Calculated substitution energy and density of states near the Fermi level for tellurium-doped crystals

We now look at 7 tellurium-doped crystals. Their substitution energy and density of states near the Fermi level, as given below, come from PBEsol calculations carried out in VASP.

| crystal | crystal structure | defect | substitution energy (eV) | DOS within 0.4 eV of the Fermi level (states/eV per atom) |
|---|---|---|---|---|
| ZrWCS | P-6m2 | Te-doped, cell of 32 atoms | 2.8 | 0.42 |
| Bi2Se | P-3m1 | Te-doped, cell of 36 atoms | 0.3 | 0.53 |
| V3As2Se3 | P-62m | Te-doped, cell of 24 atoms | 0.2 | 0.75 |
| Sb | R-3m | Te-doped, cell of 32 atoms | 0.2 | 0.30 |
| MgAgSb | I-4m2 | Te-doped, +1.2% biaxial strain in the (001) plane, cell of 24 atoms | 0.1 | 0.18 |
| SrAg4SbAs | R3m | Te-doped, cell of 28 atoms | -0.1 | 0.19 |
| RbSr3AsSe2 | P4/mmm | Te-doped, cell of 28 atoms | -1.5 | 0.23 |

Te-doped V3As2Se3 has the highest density of states near the Fermi level of the table, 0.75 states/eV per atom. At the other end is Te-doped MgAgSb, with 0.18 states/eV per atom. Crystals with a higher density of states near the Fermi level mostly have a higher substitution energy as well, although this is a tendency rather than a strict rule.

An exception appears with Te-doped V3As2Se3 and Te-doped ZrWCS. The substitution energy of Te-doped V3As2Se3 is lower (0.2 eV, against 2.8 eV for Te-doped ZrWCS), even though Te-doped V3As2Se3 has the higher density of states near the Fermi level (0.75 states/eV per atom, against 0.42 states/eV per atom). For the 3 crystals that contain antimony, the mean density of states near the Fermi level comes to 0.22 states/eV per atom. The remaining crystals average 0.48 states/eV per atom. The defects are neutral, and their energies refer to atoms exchanged with the pure elements.